Mean nearest-neighbour distance, formation energy and density in a set of crystals that contain selenium

Below are the mean nearest-neighbour distance, formation energy and density of 12 crystals that contain selenium. They were calculated with PET-OMat-S+D3(BJ). The program was UPET 0.3.1.

| crystal | structure | mean nearest-neighbour distance (Å) | formation energy (eV/atom) | density (g/cm³) |
|---|---|---|---|---|
| Bi2Sb2TeSe3S2 | Cm | 2.79 | −0.30 | 6.59 |
| InBi2SbTeSe5 | Cm | 2.82 | −0.35 | 6.90 |
| Zn2CdTe2Se | P3m1 | 2.58 | −0.41 | 5.64 |
| Al2TeSe | P-6m2 | 2.55 | −0.44 | 3.93 |
| Ga8Te2Se3S3 | P3m1 | 2.46 | −0.51 | 4.83 |
| AlGa4In3Se8 | P3m1 | 2.54 | −0.53 | 5.08 |
| AlGa2In3Se4S2 | Cm | 2.48 | −0.58 | 4.76 |
| Ga2SeS | P3m1 | 2.41 | −0.63 | 4.53 |
| Na2Se3 | Cmc2_1 | 2.69 | −0.69 | 4.02 |
| Zn2SeS | P3m1 | 2.36 | −0.75 | 4.77 |
| MoSeS | P-6m2 | 2.46 | −0.84 | 6.18 |
| MgZn3Se2S2 | Fmm2 | 2.38 | −0.90 | 4.22 |

Among these crystals, the formation energy is highest for Bi2Sb2TeSe3S2 (−0.30 eV/atom). It is lowest for MgZn3Se2S2 (−0.90 eV/atom). In most cases, the crystal with the larger mean nearest-neighbour distance also has the higher formation energy. Na2Se3 and Ga8Te2Se3S3 form an exception. Na2Se3 has the larger mean nearest-neighbour distance of the two, with 2.69 Å against 2.46 Å. Its formation energy, however, is lower, with −0.69 eV/atom against −0.51 eV/atom. The 5 crystals that contain tellurium have a mean formation energy of −0.40 eV/atom. The remaining crystals have a mean of −0.70 eV/atom.